The table lists density of states near the Fermi level and longitudinal speed of sound for 13 crystals that contain tantalum. I calculated all values with r2SCAN in the unnamed code.

```
crystal              DOS within 0.2 eV of the Fermi level (states/eV per atom)  longitudinal speed of sound (km/s)
Zr2TaNbN4 (P-6m2)                                                          0.4                                7.46
TaNb2 (cubic Laves)                                                        0.7                                4.96
TaNb2 (I4/mmm)                                                             1.3                                4.64
TaMoN (P3m1)                                                               0.6                                5.70
TaCo5 (C2/m)                                                               0.8                                5.35
TiTaN2 (P-6m2)                                                             0.4                                7.26
TaRuGe (P4/nmm)                                                            0.6                                4.81
TaWC (P3m1)                                                                0.3                                5.77
Ta6AlNi (Pm-3)                                                             1.3                                4.69
TaAlNiRu (P4mm)                                                            0.9                                5.15
Ta2VMoC2 (P3m1)                                                            0.4                                6.17
TaWSi2Ge2 (P4/mmm)                                                         0.2                                6.19
TaAlCoRu (P4mm)                                                            0.5                                5.70
```

Crystals with a higher density of states near the Fermi level mostly have a lower longitudinal speed of sound. Compare TaCo5 and TaRuGe. The density of states near the Fermi level of TaCo5 is higher (0.8 states/eV per atom against 0.6 states/eV per atom), but its longitudinal speed of sound, 5.35 km/s, is higher than that of TaRuGe, 4.81 km/s.